Calculated elastic constant C12, formation energy and elastic constant C33 for crystals of space group P3m1

The table below lists elastic constant C12, formation energy and elastic constant C33 for 15 crystals of space group P3m1. All values were calculated with SevenNet-0 in SevenNet.

| crystal | C12 (GPa) | formation energy (eV/atom) | C33 (GPa) |
|---|---|---|---|
| ZrWC | 177.23 | -0.38 | 392.0 |
| ZrHfVN3 | 240.61 | -1.46 | 324.5 |
| TiNb2Co8Mo | 174.28 | -0.20 | 291.4 |
| CoNiCu | 146.52 | 0.08 | 270.9 |
| AlBPN | 91.50 | -0.68 | 212.9 |
| ZnIn6SiN8 | 96.75 | -0.10 | 212.5 |
| MgZn2Cd3O6 | 82.68 | -1.41 | 166.7 |
| Y3AlIn2N6 | 92.82 | -0.90 | 146.3 |
| AlBSbN | 48.69 | -0.25 | 146.0 |
| YInN2 | 96.47 | -0.74 | 93.9 |
| ZnHg2S3 | 40.75 | -0.32 | 91.7 |
| Mn5HgSe2S4 | 45.39 | -0.41 | 70.3 |
| Li6Ga5Cd | 31.87 | -0.31 | 59.0 |
| Hg4TeSe3 | 36.32 | -0.20 | 58.3 |
| Ge2Sn4Te5Se | 22.44 | -0.26 | 36.2 |

ZrWC has the highest elastic constant C33 in the table, at 392.0 GPa. Ge2Sn4Te5Se has the lowest, at 36.2 GPa. Crystals with a higher elastic constant C12 mostly have a higher elastic constant C33 as well. It is a tendency, not a strict rule. YInN2 is one case that doesn't fit. Its elastic constant C12 of 96.47 GPa is higher than the 82.68 GPa of MgZn2Cd3O6. Its elastic constant C33 of 93.9 GPa is lower than the 166.7 GPa of MgZn2Cd3O6. For the 3 crystals that contain selenium, I get a mean elastic constant C33 of 54.9 GPa. The remaining ones give 200.7 GPa.